Values for density, mean nearest-neighbour distance, minimum direct gap and effective hole mass of 10 crystals that contain nitrogen come from r2SCAN+D4 calculations run in the unnamed plane-wave code.

\begin{tabular}{lrrrr}
\hline
crystal & density (g/cm³) & mean nearest-neighbour distance (Å) & minimum direct gap (eV) & hole mass (mₑ) \\
\hline
LiH2N (I-4) & 1.24 & 1.281 & 4.143 & 4.074 \\
H2C4SN (P2\_1/c) & 1.72 & 1.264 & 3.099 & 2.624 \\
HgH4C3NCl2 (P-1) & 3.54 & 1.482 & 3.071 & 1.371 \\
H4CSN2 (Pnma) & 1.50 & 1.141 & 3.755 & 1.271 \\
SiBPN4 (R3) & 2.56 & 1.492 & 5.237 & 1.156 \\
AlN (wurtzite) & 3.30 & 1.883 & 4.950 & 0.683 \\
Zn2GaNO2 (Cmc2\_1) & 5.89 & 1.913 & 1.604 & 0.666 \\
H3Se2C4NO (P-1) & 2.74 & 1.320 & 0.895 & 0.524 \\
B2PN (P-6m2) & 2.07 & 1.679 & 0.562 & 0.115 \\
GaBAsN (P-6m2) & 4.02 & 1.886 & 0.299 & 0.112 \\
\hline
\end{tabular}

The effective hole mass ranges from 0.112 mₑ for GaBAsN to 4.074 mₑ for LiH2N. The effective hole mass and the mean nearest-neighbour distance tend to move in opposite directions: larger effective hole mass, smaller mean nearest-neighbour distance. An exception: LiH2N has a larger effective hole mass than H4CSN2 (4.074 mₑ, 1.271 mₑ), and still its mean nearest-neighbour distance is larger (1.281 Å, 1.141 Å). For the 5 entries that contain hydrogen, the effective hole mass averages 1.973 mₑ. The remaining ones average 0.546 mₑ.